## Band gap and electron affinity for films that contain magnesium

15 films that contain magnesium, band gap and electron affinity. All values calculated with PBE in VASP.

| crystal | crystal structure | film | band gap (eV) | electron affinity (eV) |
|---|---|---|---|---|
| MgZnS2(001) | – | 10 Å, Zn at the surface | 0.382 | 5.269 |
| MgZn2O3(11-20) | P3m1 | 4.9 Å | 1.906 | 3.745 |
| MgGeO3(001) | C2/c | 7.7 Å | 1.755 | 4.659 |
| Mg3Zn2O5(010) | Immm | 4.3 Å | 2.249 | 2.961 |
| Mg4CdSe5(11-20) | R3m | 8.5 Å | 2.266 | 3.793 |
| Mg4SiGe(11-20) | R-3m | 9.0 Å | 0.425 | 3.400 |
| MgZnO2(10-10) | R-3m | 3.5 Å | 1.392 | 4.104 |
| CaMg2Sb2(0001) | P-3m1 | 7.6 Å | 1.466 | 2.569 |
| MgSnAs2(110) | I-42d | 6.5 Å | 0.501 | 4.589 |
| MgTe2(111) | Pa-3 | 12.3 Å | 0.732 | 4.849 |
| MgCoO2(100) | Pmn2_1 | 4.9 Å | 0.345 | 3.645 |
| Mg2CdHgTe4(010) | Cm | 7.0 Å | 1.632 | 3.784 |
| BaMg2P2(11-20) | P-3m1 | 6.6 Å | 0.793 | 2.993 |
| MgPb2Te2Se(110) | I4mm | 6.3 Å | 0.674 | 3.919 |
| MgTi2O5(001) | Cmcm | 15.2 Å | 2.163 | 3.943 |

MgZnS2(001) has the largest electron affinity in the table (5.269 eV), CaMg2Sb2(0001) the smallest (2.569 eV). For these crystals, electron affinity and band gap are not related in any evident way. For MgGeO3(001) and MgSnAs2(110), electron affinity is almost the same (4.659 eV, 4.589 eV), while band gap is clearly not (1.755 eV, 0.501 eV).